# Results for crystals of four elements: maximum atomic spin moment and formation energy

For 8 crystals of four elements, the maximum atomic spin moment and formation energy were calculated with PBE+U using VASP 6.6.1, and the results are collected in the table below.

```json
[
  {"crystal": "LiCrFeF6", "structure": "C2/c", "max. spin moment of an atom (μB)": 3.80, "formation energy (eV/atom)": -2.947},
  {"crystal": "CoAgSnO4", "structure": "Imma", "max. spin moment of an atom (μB)": 0.00, "formation energy (eV/atom)": -1.359},
  {"crystal": "Na2NbNi3O8", "structure": "R-3m", "max. spin moment of an atom (μB)": 1.51, "formation energy (eV/atom)": -1.635},
  {"crystal": "VCuO2F2", "structure": "P2_1/c", "max. spin moment of an atom (μB)": 0.99, "formation energy (eV/atom)": -2.153},
  {"crystal": "Cs2RbFeF6", "structure": "Fm-3m", "max. spin moment of an atom (μB)": 4.42, "formation energy (eV/atom)": -2.954},
  {"crystal": "Ca4Mn6MoO16", "structure": "Fmm2", "max. spin moment of an atom (μB)": 3.72, "formation energy (eV/atom)": -2.355},
  {"crystal": "Na2MnAgO3", "structure": "P4_2/mnm", "max. spin moment of an atom (μB)": 3.75, "formation energy (eV/atom)": -1.447},
  {"crystal": "La2MnNiO6", "structure": "P2_1/c", "max. spin moment of an atom (μB)": 3.19, "formation energy (eV/atom)": -2.840}
]
```

If the crystals are compared in pairs, the one with the higher formation energy usually has the smaller maximum atomic spin moment. Na2MnAgO3 and VCuO2F2 go against this tendency. The formation energy is higher for Na2MnAgO3 (−1.447 eV/atom) than for VCuO2F2 (−2.153 eV/atom), whereas the maximum atomic spin moment of Na2MnAgO3, 3.75 μB, is larger than that of VCuO2F2, 0.99 μB. For the 3 crystals that contain fluorine, the mean formation energy comes to −2.685 eV/atom. For all other crystals it is −1.927 eV/atom. The highest formation energy here is that of CoAgSnO4, −1.359 eV/atom, and the lowest is found for Cs2RbFeF6, −2.954 eV/atom.

These results do not show whether each crystal can be made, and a number of them are purely hypothetical.